# Antimony-doped crystals that contain oxygen, change in volume per atom, maximum gap near the Fermi level and distance to the site's neighbours

For each of 7 antimony-doped crystals that contain oxygen, the table gives change in volume per atom, maximum gap near the Fermi level and distance to the site's neighbours. These are PBEsol results obtained with Quantum ESPRESSO.

```json
[
  {"crystal": "GeO2", "crystal structure": "P4_2/mnm", "defect": "Sb-doped, cell of 24 atoms", "change in volume (%)": 5.91, "max. gap near the Fermi level (eV)": 0.8, "mean distance to neighbours (Å)": 2.0262},
  {"crystal": "ScTaSi2O8", "crystal structure": "I-4m2", "defect": "Sb-doped, cell of 36 atoms", "change in volume (%)": 4.12, "max. gap near the Fermi level (eV)": 2.6, "mean distance to neighbours (Å)": 1.9287},
  {"crystal": "La2SiO5", "crystal structure": "P2_1/c", "defect": "Sb-doped, cell of 32 atoms", "change in volume (%)": 2.98, "max. gap near the Fermi level (eV)": 2.3, "mean distance to neighbours (Å)": 1.9719},
  {"crystal": "Na2GeO3", "crystal structure": "Cmc2_1", "defect": "Sb-doped, cell of 36 atoms", "change in volume (%)": 2.55, "max. gap near the Fermi level (eV)": 1.8, "mean distance to neighbours (Å)": 1.9929},
  {"crystal": "SiGeSn2O8", "crystal structure": "Cmmm", "defect": "Sb-doped, cell of 48 atoms", "change in volume (%)": 2.55, "max. gap near the Fermi level (eV)": 1.0, "mean distance to neighbours (Å)": 2.0486},
  {"crystal": "BaSnO3", "crystal structure": "cubic perovskite", "defect": "Sb-doped, cell of 35 atoms", "change in volume (%)": 1.27, "max. gap near the Fermi level (eV)": 0.2, "mean distance to neighbours (Å)": 2.0337},
  {"crystal": "HfTiO4", "crystal structure": "Pmn2_1", "defect": "Sb-doped, cell of 24 atoms", "change in volume (%)": 0.87, "max. gap near the Fermi level (eV)": 2.0, "mean distance to neighbours (Å)": 2.0593}
]
```

Change in volume per atom and distance to the site's neighbours tend to move in opposite directions: where change in volume per atom is larger, distance to the site's neighbours is mostly smaller. One exception: Sb-doped GeO2, with change in volume per atom 5.91 %, has a distance to the site's neighbours of 2.0262 Å, while Sb-doped La2SiO5, with change in volume per atom 2.98 %, has 1.9719 Å. So Sb-doped GeO2 has the larger change in volume per atom but its distance to the site's neighbours is larger.